This table holds electron affinity, minimum direct gap and ionisation energy for 12 films that contain oxygen. The calculations used RPBE as implemented in VASP. The relaxed structures come from PBE.

<table>
<tr><th>crystal</th><th>crystal structure</th><th>film</th><th>electron affinity (eV)</th><th>minimum direct gap (eV)</th><th>ionisation energy (eV)</th></tr>
<tr><td>SiO2(110)</td><td>rutile</td><td>12.0 Å</td><td>4.03</td><td>3.825</td><td>7.9</td></tr>
<tr><td>ZnO(110)</td><td>zinc blende</td><td>9.8 Å</td><td>4.60</td><td>1.203</td><td>5.8</td></tr>
<tr><td>SiGeO4(001)</td><td>P2/c</td><td>9.3 Å</td><td>4.13</td><td>3.191</td><td>7.3</td></tr>
<tr><td>Al2O3(100)</td><td>C2/m</td><td>5.8 Å</td><td>2.63</td><td>4.243</td><td>6.8</td></tr>
<tr><td>In2O3(0001)</td><td>–</td><td>10 Å, In at the surface</td><td>4.80</td><td>1.425</td><td>6.2</td></tr>
<tr><td>HfSiO4(110)</td><td>F-43m</td><td>8.7 Å</td><td>5.15</td><td>0.651</td><td>5.8</td></tr>
<tr><td>BiAsO4(001)</td><td>I4_1/a</td><td>5.9 Å</td><td>4.59</td><td>2.751</td><td>7.2</td></tr>
<tr><td>YAlO3(11-20)</td><td>R-3c</td><td>10.6 Å</td><td>2.24</td><td>4.082</td><td>6.3</td></tr>
<tr><td>LaCuSO(100)</td><td>P4/nmm</td><td>4.0 Å</td><td>2.75</td><td>1.379</td><td>4.1</td></tr>
<tr><td>TiO2(010)</td><td>Pnma</td><td>7.5 Å</td><td>4.31</td><td>3.296</td><td>7.6</td></tr>
<tr><td>PbAs2O6(11-20)</td><td>P-31m</td><td>10.0 Å</td><td>4.31</td><td>2.883</td><td>7.2</td></tr>
<tr><td>InCu3O2(0001)</td><td>R-3m</td><td>6.5 Å</td><td>3.58</td><td>0.933</td><td>4.5</td></tr>
</table>

Where the ionisation energy is higher, the minimum direct gap is usually larger too. SiGeO4(001) is an exception. Its ionisation energy is higher than that of Al2O3(100) (7.3 eV against 6.8 eV), but its minimum direct gap is smaller (3.191 eV against 4.243 eV). In minimum direct gap, HfSiO4(110) sits at the bottom with 0.651 eV. Al2O3(100) sits at the top with 4.243 eV.